The table lists minimum optical phonon frequency and shear modulus for 11 crystals of three elements. All values were calculated with PBEsol in VASP.

| crystal | min. optical phonon at Γ (cm⁻¹) | shear modulus (GPa) |
|---|---|---|
| ZrInCu2 (Heusler) | 135 | 55.8 |
| Li2AgGe (F-43m) | 143 | 33.0 |
| BaSnF6 (R-3m) | −50 | 22.6 |
| NbReW2 (P4mm) | 127 | 138.9 |
| NaTaO3 (cubic perovskite) | −42 | 116.6 |
| LaSc2N3 (P-3m1) | 83 | 109.7 |
| Ti2RuSi2 (P4/mbm) | 64 | 107.3 |
| KNbS3 (R3m) | 88 | 18.8 |
| RbAlO2 (Fd-3m) | −143 | 41.5 |
| LiLuF4 (P2/c) | 97 | 24.9 |
| Nb2AlCu (Pmmm) | 112 | 57.3 |

Knowing the minimum optical phonon frequency of a crystal here says little about its shear modulus. NbReW2 has the highest shear modulus in the table, at 138.9 GPa. KNbS3 has the lowest, at 18.8 GPa. Negative frequencies in the phonon table stand for imaginary frequencies. An imaginary frequency means the structure is not stable in this form.